Calculated band gaps for crystals that contain selenium

For 10 crystals that contain selenium we calculated the band gaps with PBEsol+D3(BJ) in GPAW, and the table collects those values. Before these calculations, the crystal structures had already been relaxed with PBE+D3(BJ). Keep in mind that the mean atomic mass comes from the formula, not from the calculations.

```
crystal        structure  band gap (eV)  mean atomic mass (u)
InSbTe2Se            R3m          0.000                   114
Sb2Se3              R-3m          0.000                    96
InSbSe3             C2/m          0.000                    95
GeSnSe4             C2/m          0.000                    85
Ga3In9TeSe6S5       P31m          0.488                    84
Ga2Ag2Se3S          P3m1          0.000                    78
As2Se3              C2/m          0.459                    77
SnSeS             P2_1/m          0.582                    77
GaInSeS            P-6m2          0.565                    74
Ga8Se7S             P3m1          0.736                    71
```

There's a tendency here in the other direction. Where the mean atomic mass is higher, the band gap is usually smaller. Not every crystal fits, though. Ga3In9TeSe6S5 has a mean atomic mass of 84 u against 78 u for Ga2Ag2Se3S, but its band gap, at 0.488 eV, is larger than the 0.000 eV of Ga2Ag2Se3S. For the band gap, the 3 crystals that contain antimony give a mean of 0.000 eV, and all the others a mean of 0.404 eV. If you look at GeSnSe4 and Ga3In9TeSe6S5, the mean atomic mass is close, 85 u versus 84 u, but the band gap is 0.000 eV versus 0.488 eV, which is a clear difference.